The table below lists the mean nearest-neighbour distance and formation energy of 8 crystals of space group P6_3/mmc, all calculated with PBE in VASP.

```
crystal	mean nearest-neighbour distance (Å)	formation energy (eV/atom)
SrMg2	3.351	-0.098
Ni3Sn	2.571	-0.186
NbCo3	2.482	-0.188
NaAuAs	2.778	-0.303
Ti3SiGe2	2.582	-0.450
TiP	2.465	-1.206
Zn4AlInO7	1.981	-1.759
LiAgF2	2.175	-1.945
```

At the top end of the mean nearest-neighbour distance values sits SrMg2 with 3.351 Å. At the bottom end is Zn4AlInO7 with 1.981 Å. On the whole, the formation energy rises with the mean nearest-neighbour distance. Compare NaAuAs and Ni3Sn. NaAuAs has the larger mean nearest-neighbour distance, 2.778 Å against 2.571 Å, yet the formation energy of NaAuAs, at −0.303 eV/atom, is lower than the −0.186 eV/atom of Ni3Sn. NbCo3 (2.482 Å) and TiP (2.465 Å) match closely in mean nearest-neighbour distance. Their formation energy, however, is −0.188 eV/atom and −1.206 eV/atom, respectively.